The table lists the change in volume per atom and distance to the site's neighbours of 9 cadmium-doped crystals, calculated with SevenNet-l3i5 in SevenNet.

| crystal | crystal structure | defect | change in volume (%) | mean distance to neighbours (Å) |
|---|---|---|---|---|
| Li2O | R-3m | Cd-doped, +1.6% biaxial strain in the (111) plane, cell of 24 atoms | 8.790 | 2.24 |
| HfO2 | P2_1/c | Cd-doped, cell of 24 atoms | 2.866 | 2.31 |
| Mg3H3N | Pm-3m | Cd-doped, cell of 28 atoms | 2.274 | 2.21 |
| SrAlSi | P-6m2 | Cd-doped, cell of 24 atoms | 1.217 | 2.55 |
| NaScO2 | R-3m | Cd-doped, +4.5% biaxial strain in the (0001) plane, cell of 28 atoms | 0.861 | 2.57 |
| GaTe | NiAs type | Cd-doped, cell of 36 atoms | 0.390 | 3.06 |
| Ag2Au7 | P-31m | Cd-doped, cell of 27 atoms | 0.243 | 2.94 |
| Ni2AuSn | P4/mmm | Cd-doped, cell of 32 atoms | -0.111 | 2.81 |
| In3SbAsP | P3m1 | Cd-doped, cell of 24 atoms | -0.544 | 2.73 |

The distance to the site's neighbours ranges from 2.21 Å for Cd-doped Mg3H3N to 3.06 Å for Cd-doped GaTe. A larger distance to the site's neighbours mostly goes with a smaller change in volume per atom in this table. Cd-doped GaTe goes against this tendency. Its distance to the site's neighbours is larger than that of Cd-doped In3SbAsP (3.06 Å against 2.73 Å), yet its change in volume per atom, 0.390 %, is larger than the -0.544 % of Cd-doped In3SbAsP.